The table below lists the ionisation energy and minimum direct gap of 11 films with (110) faces, all calculated with LDA in VASP 6.6.1. A relaxation with HSE06 provided the crystal structures for these calculations.

\begin{tabular}{lrrrr}
\hline
crystal & crystal structure & film & ionisation energy (eV) & minimum direct gap (eV) \\
\hline
Sr2MgSb2(110) & Cmc2\_1 & 9.2 Å & 3.348 & 0.7 \\
Mg3BN3(110) & P4/mmm & 10.9 Å & 4.023 & 0.8 \\
Ba2Sn3O8(110) & C2/m & 5.7 Å & 5.152 & 2.2 \\
CuBSe2(110) & I-42d & 9.3 Å & 5.342 & 1.2 \\
MgZnSe2(110) & I-42d & 8.2 Å & 6.190 & 2.2 \\
CdZnS2(110) & I-42d & 7.9 Å & 6.228 & 1.8 \\
ZrO2(110) & P2\_1/c & 10.9 Å & 6.238 & 3.7 \\
HfO2(110) & P2\_1/c & 10.8 Å & 6.242 & 3.8 \\
Ca2Ge3O8(110) & C2/m & 15.4 Å & 7.075 & 3.1 \\
ZnMoO4(110) & P2/c & 3.6 Å & 7.934 & 3.2 \\
MgF2(110) & rutile & 16.4 Å & 9.207 & 5.8 \\
\hline
\end{tabular}

The minimum direct gap ranges from 0.7 eV for Sr2MgSb2(110) up to 5.8 eV for MgF2(110). In most rows, the ionisation energy is higher when the minimum direct gap is larger. This is a tendency rather than a strict rule. A departure from this is found for ZrO2(110) and Ca2Ge3O8(110). Although the minimum direct gap of ZrO2(110) is larger (3.7 eV versus 3.1 eV), its ionisation energy is lower (6.238 eV versus 7.075 eV).